We calculated the electron affinity and energy above the bulk of 15 single layers with PBE+D3(BJ) in VASP 6.6.1. The table reports the results.

```
crystal      electron affinity (eV)  energy above the bulk (J/m²)
CdH2O2                         2.20                          0.53
LiCuBr2                        3.03                          0.29
CdGeI4                         3.91                          0.21
SrSbSe3                        4.63                          0.26
MgSbSe3                        4.83                          0.36
Hf3Se5S                        4.98                          0.41
AgNO2                          5.07                          0.42
HfTeS                          5.17                          0.42
ZrHf4S10                       5.19                          0.40
NaLiNb2Br12                    5.20                          0.27
TiPbBr6                        5.26                          0.21
Zr2TiSe5S                      5.32                          0.47
ZrMo2O8                        5.57                          0.45
ScGaS3                         5.60                          0.45
ZrSn3Se8                       5.70                          0.38
```

In these data, the electron affinity and the energy above the bulk appear unrelated. TiPbBr6 and Zr2TiSe5S match closely in electron affinity, at 5.26 eV and 5.32 eV respectively. Their energies above the bulk, 0.21 J/m² and 0.47 J/m², do not.

The 4 crystals that contain zirconium have a mean electron affinity of 5.45 eV. The others average 4.53 eV. Among these crystals, ZrSn3Se8 reaches the largest electron affinity. The crystal with the smallest electron affinity is CdH2O2.